Using the unnamed code, the distance to the site's neighbours, substitution energy and change in volume per atom were calculated at the PBE level for 12 point defects in crystals that contain aluminium, and the values are summarised in the following table.

| crystal | crystal structure | defect | mean distance to neighbours (Å) | substitution energy (eV) | change in volume (%) |
|---|---|---|---|---|---|
| AlGaBi2 | Cm | Sb-doped, cell of 24 atoms | 2.7242 | −0.407 | −0.877 |
| Al3Ga2 | C2/m | Zn-doped, cell of 40 atoms | 2.8807 | 0.036 | −0.428 |
| AlIr | P3m1 | Si-doped, −3% biaxial strain in the (0001) plane, cell of 32 atoms | 2.6444 | 0.575 | −0.202 |
| AlInO3 | R3c | Si-doped, cell of 40 atoms | 1.8488 | 2.409 | −0.192 |
| TiTaAlC | P-3m1 | Ga-doped, cell of 32 atoms | 2.9738 | −0.064 | −0.117 |
| AlGaPN | R3m | Si-doped, cell of 28 atoms | 1.9199 | 2.125 | 0.106 |
| AlB2P3 | Cmc2_1 | Hg-doped, cell of 72 atoms | 2.4723 | 2.473 | 0.402 |
| Al3AsP2 | P3m1 | Se-doped, cell of 48 atoms | 2.5525 | 0.766 | 0.588 |
| AlGa3In2As6 | P3m1 | Hg-doped, cell of 48 atoms | 2.6507 | 1.711 | 0.837 |
| VAl3 | I4/mmm | In-doped, cell of 36 atoms | 2.8191 | 1.240 | 1.479 |
| AlGaB4N6 | Cm | Sn-doped, cell of 72 atoms | 2.0245 | 7.983 | 1.864 |
| AlGaO3 | R3c | Ge-doped, cell of 40 atoms | 2.0526 | 5.839 | 2.312 |

- The highest substitution energy in the table is that of Sn-doped AlGaB4N6 (7.983 eV), and the lowest is that of Sb-doped AlGaBi2 (−0.407 eV).
- In general, the distance to the site's neighbours tends to be smaller where the substitution energy is higher.
- Zn-doped Al3Ga2 and Sb-doped AlGaBi2 depart from this pattern: with 0.036 eV against −0.407 eV, Zn-doped Al3Ga2 has the higher substitution energy, yet its distance to the site's neighbours of 2.8807 Å is larger than the 2.7242 Å found for Sb-doped AlGaBi2.

The defects are neutral, and their energies are for atoms exchanged with the pure elements.